# Results for potassium vacancies: outward shift of the neighbours and maximum gap near the Fermi level

Calculated values of outward shift of the neighbours and maximum gap near the Fermi level are reported here for 7 potassium vacancies. All calculations used PBE as implemented in the unnamed code.

| crystal | crystal structure | defect | mean outward shift of neighbours (Å) | max. gap near the Fermi level (eV) |
|---|---|---|---|---|
| K5Te3 | I4/m | K vacancy (15-fold site), cell of 31 atoms | -0.050 | 0.47 |
| K4ZnAs2 | R-3m | K vacancy (9-fold site), cell of 27 atoms | -0.069 | 0.73 |
| KBrO3 | R3m | K vacancy, cell of 44 atoms | 0.197 | 4.13 |
| K2GeAs2 | Ibam | K vacancy, cell of 29 atoms | 0.024 | 0.92 |
| KCrO2 | C2/m | K vacancy, cell of 31 atoms | 0.038 | 1.47 |
| K2BaSi4 | Ima2 | K vacancy (10-fold site), cell of 27 atoms | -0.063 | 1.23 |
| CsKPdBr4 | Pmmm | K vacancy, cell of 27 atoms | 0.096 | 1.31 |

The largest outward shift of the neighbours in the table belongs to the K vacancy in KBrO3 (0.197 Å), the smallest to the K vacancy in K4ZnAs2 (-0.069 Å). Where the outward shift of the neighbours is larger, the maximum gap near the Fermi level is usually larger too. The K vacancy in K5Te3 and the K vacancy in K4ZnAs2 do not follow this tendency. The K vacancy in K5Te3 has the larger outward shift of the neighbours (-0.050 Å against -0.069 Å), but its maximum gap near the Fermi level is smaller (0.47 eV against 0.73 eV).